Current results on elastic constant C11, minimum direct gap and bulk modulus for crystals that contain arsenic

The table below lists the elastic constant C11, minimum direct gap and bulk modulus I have calculated so far for 17 crystals that contain arsenic, using PBEsol in VASP.

```
crystal                C11 (GPa)  minimum direct gap (eV)  bulk modulus (GPa)
K5Sr2As3 (I4/mmm)             37                    0.267                20.4
RbSr2AsBr2 (P-6m2)            44                    0.505                25.1
NaSr2AsI2 (P-6m2)             45                    0.844                25.1
CdAs2 (I4_122)                52                    0.818                46.1
BaCa2AsP (P4mm)               55                    1.812                29.6
LiMgAs (half-Heusler)         97                    1.665                49.1
AlGa2InAs4 (P-42m)            99                    0.428                66.0
Al4SbAsP2 (P-42m)            108                    0.455                72.8
Mg3AsH3 (Pm-3m)              109                    2.160                49.4
LiZnAs (half-Heusler)        110                    0.675                60.4
ZnSiAs2 (I-42d)              117                    1.031                75.2
Al2InAs3 (P3m1)              118                    0.790                66.0
Al2Ga2SbAs3 (R3m)            119                    0.298                65.2
AlGa2SbAs2 (I-4m2)           120                    0.259                63.2
LaAsO4 (I4_1/a)              212                    3.958               137.4
AlB2As3 (I-4m2)              223                    0.552               108.9
B3AsN2 (I-4m2)               562                    0.826               256.1
```

The bulk modulus ranges from 20.4 GPa for K5Sr2As3 to 256.1 GPa for B3AsN2. As far as I can see, the elastic constant C11 tends to follow the bulk modulus: where the bulk modulus is higher, the elastic constant C11 is usually higher too. The trend does not hold for Al4SbAsP2 and AlGa2SbAs2. Although the bulk modulus of Al4SbAsP2 is higher (72.8 GPa compared with 63.2 GPa), its elastic constant C11 of 108 GPa is lower than the 120 GPa of AlGa2SbAs2. Among the crystals that contain strontium, 3 in all, the bulk modulus averages 23.5 GPa, against 81.8 GPa for the others.